# Exercise: distance to the site's neighbours and change in volume per atom for a set of point defects in crystals that contain aluminium

Here 9 point defects in crystals that contain aluminium are set out with their distance to the site's neighbours and change in volume per atom. None of these figures is measured: each was computed with r2SCAN in GPAW 26.7.0.

\begin{tabular}{lrrrr}
\hline
crystal & crystal structure & defect & mean distance to neighbours (Å) & change in volume (\%) \\
\hline
Ti3Al & P6\_3/mmc & Ge-doped, cell of 24 atoms & 2.8339 & -0.7 \\
NbAlRu2 & Heusler & Pb-doped, cell of 32 atoms & 2.7514 & 1.6 \\
AlInAs2 & R3m & 12.5\% Sn & 2.6712 & 2.9 \\
AlGaInAs3 & Imm2 & 16.7\% Se & 2.6468 & 2.9 \\
LiAlGe & half-Heusler & As-doped, cell of 48 atoms & 2.6401 & -0.2 \\
Al3Ga4As7 & Cm & Ge-doped, cell of 28 atoms & 2.5225 & 1.0 \\
Al2GaAs3 & P3m1 & Ge-doped, cell of 24 atoms & 2.4635 & 0.4 \\
Al2GaP3 & P3m1 & 8.33\% Si & 2.4207 & 0.9 \\
Nb4AlRuC2 & P-3m1 & 25\% B & 2.2391 & 0.9 \\
\hline
\end{tabular}

Compare AlGaInAs3 with 16.7% Se and As-doped LiAlGe. Their distances to the site's neighbours are nearly equal (2.6468 Å and 2.6401 Å), whereas the change in volume per atom is 2.9 % for the one and -0.2 % for the other. Knowing the distance to the site's neighbours of a crystal in this table tells us little about its change in volume per atom. Averaged over the 4 crystals that contain arsenic, the change in volume per atom comes to 1.8 %, compared with 0.5 % for the rest.